### Table of volume per atom, Fermi velocity and density: crystals that contain zinc

Below are 9 crystals that contain zinc. Their volume per atom, Fermi velocity and density come from LDA calculations run in VASP 6.6.1.

```
crystal  structure  volume per atom (Å³)  mean Fermi velocity (×10⁵ m/s)  density (g/cm³)
ScZn         Fd-3m                  17.1                            1.88            5.352
ZnHgS2        R-3m                  17.6                            4.53            7.775
GdZn     CsCl type                  21.3                            3.11            8.680
MnZn2Ni     P4/mmm                  11.6                            3.79            8.752
ZnNi2Ge    Heusler                  11.4                            6.67            9.272
ZnPtSb2      P-3m1                  20.8                            6.18           10.035
HfZn2Ge     P4/mmm                  15.4                            7.56           10.325
ZnAu          R-3m                  15.2                           10.72           14.319
ZnAu3         R-3m                  15.9                           10.36           17.104
```

On the whole, the Fermi velocity rises with the density: where the density is higher, the Fermi velocity tends to be higher too. GdZn and ZnHgS2 go the other way. Although the density of GdZn is higher (8.680 g/cm³ versus 7.775 g/cm³), its Fermi velocity of 3.11 ×10⁵ m/s is lower than the 4.53 ×10⁵ m/s found for ZnHgS2. The highest Fermi velocity in the set belongs to ZnAu at 10.72 ×10⁵ m/s, the lowest to ScZn at 1.88 ×10⁵ m/s.